**Calculated formation energy and Poisson's ratio for crystals that contain gallium**

The table lists the formation energy and Poisson's ratio of 9 crystals that contain gallium, calculated with SevenNet-0+D3(BJ) in SevenNet. The column of mean atomic mass is taken from the formula of each crystal.

<table>
<tr><th>crystal</th><th>structure</th><th>formation energy (eV/atom)</th><th>mean atomic mass (u)</th><th>Poisson's ratio</th></tr>
<tr><td>ScAlGa2O6</td><td>R3</td><td>−2.65</td><td>30.74</td><td>0.314</td></tr>
<tr><td>ScGaO3</td><td>C2/m</td><td>−2.81</td><td>32.54</td><td>0.317</td></tr>
<tr><td>AlGa3B2P6</td><td>Pm</td><td>−0.28</td><td>36.97</td><td>0.338</td></tr>
<tr><td>AlGaIn2O6</td><td>R3</td><td>−2.07</td><td>42.23</td><td>0.325</td></tr>
<tr><td>Ga2InN3</td><td>Immm</td><td>−0.08</td><td>49.38</td><td>0.309</td></tr>
<tr><td>LiLa4GaO8</td><td>C2/m</td><td>−3.12</td><td>54.31</td><td>0.274</td></tr>
<tr><td>GaInS2</td><td>P6_3mc</td><td>−0.64</td><td>62.17</td><td>0.314</td></tr>
<tr><td>Ga8Te3Se3S2</td><td>Cm</td><td>−0.50</td><td>77.60</td><td>0.297</td></tr>
<tr><td>Ga3InSe4</td><td>P3m1</td><td>−0.54</td><td>79.98</td><td>0.288</td></tr>
</table>

- Crystals with a higher Poisson's ratio tend to have a lower mean atomic mass, though not in every case.
- One exception is AlGaIn2O6. It has a higher Poisson's ratio than ScAlGa2O6, 0.325 against 0.314, but a higher mean atomic mass, 42.23 u against 30.74 u.
- The Poisson's ratio ranges from 0.274 for LiLa4GaO8 to 0.338 for AlGa3B2P6.